### Substitution energy and distance to the site's neighbours of mercury-doped crystals

The substitution energy and distance to the site's neighbours shown here for 12 mercury-doped crystals are calculated values. MACE 0.3.16 was used, with MACE-MPA-0 as the method.

```
crystal,crystal structure,defect,substitution energy (eV),mean distance to neighbours (Å)
AlAgTe2,P3m1,"Hg-doped, cell of 36 atoms",-0.002,2.92
Li3TlTe3,Pm-3m,"Hg-doped, cell of 28 atoms",0.221,2.97
LaIn5Ir,P4/mmm,"Hg-doped, cell of 28 atoms",0.240,3.34
GaInCu2Se4,I-4,"Hg-doped, cell of 32 atoms",1.113,2.68
GaAs,zinc blende,"Hg-doped, cell of 32 atoms",1.174,2.62
TaNbAl6,C2/m,"Hg-doped, cell of 24 atoms",1.476,2.85
Al4As3P,Amm2,"Hg-doped, cell of 64 atoms",1.679,2.63
Sc3Ga2InN6,Cm,"Hg-doped, cell of 48 atoms",2.111,2.42
Sc2GeTe4,–,"Hg-doped, sheet, cell of 28 atoms",2.268,3.39
Sc3InN4,Cmmm,"Hg-doped, cell of 32 atoms",2.454,2.40
AlGa2N3,P3m1,"Hg-doped, cell of 24 atoms",5.044,2.19
Li7NbO6,R3,"Hg-doped, cell of 28 atoms",5.046,2.36
```

In general, the substitution energy is lower where the distance to the site's neighbours is larger. An exception is found for Hg-doped Sc2GeTe4 and Hg-doped GaInCu2Se4: the distance to the site's neighbours of Hg-doped Sc2GeTe4 is larger (3.39 Å against 2.68 Å), yet its substitution energy is higher (2.268 eV against 1.113 eV). The distance to the site's neighbours of Hg-doped Sc3InN4, 2.40 Å, is close to that of Hg-doped Li7NbO6, 2.36 Å. The substitution energy, however, is 2.454 eV for Hg-doped Sc3InN4 and 5.046 eV for Hg-doped Li7NbO6. The 3 crystals that contain nitrogen have a mean distance to the site's neighbours of 2.34 Å, the others one of 2.86 Å. The largest distance to the site's neighbours in the table is found for Hg-doped Sc2GeTe4 (3.39 Å), the smallest for Hg-doped AlGa2N3 (2.19 Å).